# Calculated density of states near the Fermi level and defect formation energy of point defects in crystals that contain sodium

This table gives calculated values of the density of states near the Fermi level and defect formation energy for 6 point defects in crystals that contain sodium. The calculations were carried out with PBE in SIESTA.

| crystal | crystal structure | defect | DOS within 0.4 eV of the Fermi level (states/eV per atom) | defect formation energy (eV) |
|---|---|---|---|---|
| Na2Re2AsP | P4mm | P vacancy, +3% biaxial strain in the (001) plane, cell of 23 atoms | 0.602 | 3.60 |
| NaLiSc2Te4 | P4/mmm | Te vacancy (next to 2 Li and 4 Sc), cell of 31 atoms | 0.214 | 2.77 |
| NaCuAs | P6_3/mmc | Na vacancy, cell of 23 atoms | 0.622 | 2.36 |
| NaAlSi | Cmme | Si vacancy, −1% biaxial strain in the (110) plane, cell of 23 atoms | 0.195 | 1.15 |
| Na6GeSe | P-6m2 | Na vacancy (11-fold site), cell of 23 atoms | 0.246 | 0.00 |
| Na6HgSb | P-6m2 | O interstitial, cell of 25 atoms | 0.317 | -3.81 |

Sorting the crystals by defect formation energy reveals no consistent pattern in their density of states near the Fermi level. In this set, the Na vacancy in NaCuAs stands at the top in density of states near the Fermi level, with 0.622 states/eV per atom, and the Si vacancy in NaAlSi at the bottom, with 0.195 states/eV per atom.

All defects considered here are neutral. Their energies are given for atoms exchanged with the pure elements.